### Crystals that contain zirconium: computed mean nearest-neighbour distance, Fermi velocity and density

I calculated the mean nearest-neighbour distance, Fermi velocity and density of 12 crystals that contain zirconium with SCAN in VASP. The results are in the table.

```
crystal             mean nearest-neighbour distance (Å)  mean Fermi velocity (×10⁵ m/s)  density (g/cm³)
ZrMoSi2 (R-3m)                                     2.54                           3.611            5.871
ZrMoSi2 (Pmm2)                                     2.63                           5.634            6.191
ZrSi (rock salt)                                   2.69                           4.676            5.063
ZrInNi2 (Heusler)                                  2.70                           3.508            8.842
ZrGe (rock salt)                                   2.72                           4.898            6.795
ZrAs (rock salt)                                   2.72                           7.617            6.840
ZrGa3 (I4/mmm)                                     2.74                           7.957            7.319
LiZrPt2 (Heusler)                                  2.74                           8.668           12.778
ZrPd3 (Cu3Au type)                                 2.82                           2.744           10.783
ZrOs (CsCl type)                                   2.82                           9.740           13.517
ZrRh (CsCl type)                                   2.83                           5.838            9.246
ZrPd (CsCl type)                                   2.88                           5.326            8.933
```

Of the crystals in the table, ZrPd has the largest mean nearest-neighbour distance, 2.88 Å, and ZrMoSi2 (R-3m) the smallest mean nearest-neighbour distance, 2.54 Å. There is a tendency for the mean nearest-neighbour distance to be larger in crystals whose density is higher. Not every pair follows the tendency. LiZrPt2 has a higher density than ZrPd (12.778 g/cm³ against 8.933 g/cm³), yet its mean nearest-neighbour distance of 2.74 Å is smaller than the 2.88 Å of ZrPd.